The table below lists the minimum direct gap, electron affinity and ionisation energy of 9 films that contain oxygen, all calculated with r2SCAN in the unnamed plane-wave code.

```
crystal,crystal structure,film,minimum direct gap (eV),electron affinity (eV),ionisation energy (eV)
KLaTiO4(100),P4/nmm,3.8 Å,4.084,1.5,5.5
Li2GeO3(100),Cmc2_1,14.5 Å,4.525,2.0,6.5
ZrO2(100),P4_2/nmc,21.7 Å,4.059,2.0,6.0
Sr2TaGaO6(100),I4/m,8.3 Å,3.554,2.5,6.1
Bi2TeO2(101),I4/mmm,7.6 Å,1.593,3.2,4.3
NaCoO2(11-20),R-3m,7.2 Å,0.471,3.2,3.6
GaInO3(0001),R-3,9.4 Å,2.469,4.0,6.4
NbAlO4(100),P2_1,9.7 Å,3.031,4.8,7.8
Ba6Sn3Pb3Se4O14(100),–,"9 Å, Se at the surface",0.195,6.3,6.5
```

There is a tendency for a larger electron affinity to go with a smaller minimum direct gap. It is a tendency, not a strict rule. Compare NbAlO4(100) with NaCoO2(11-20): the electron affinity is 4.8 eV for NbAlO4(100) and 3.2 eV for NaCoO2(11-20), so NbAlO4(100) has the larger electron affinity. Even so, its minimum direct gap of 3.031 eV is larger than the 0.471 eV of NaCoO2(11-20). Of the crystals in the table, Li2GeO3(100) has the largest minimum direct gap (4.525 eV) and Ba6Sn3Pb3Se4O14(100) the smallest minimum direct gap (0.195 eV).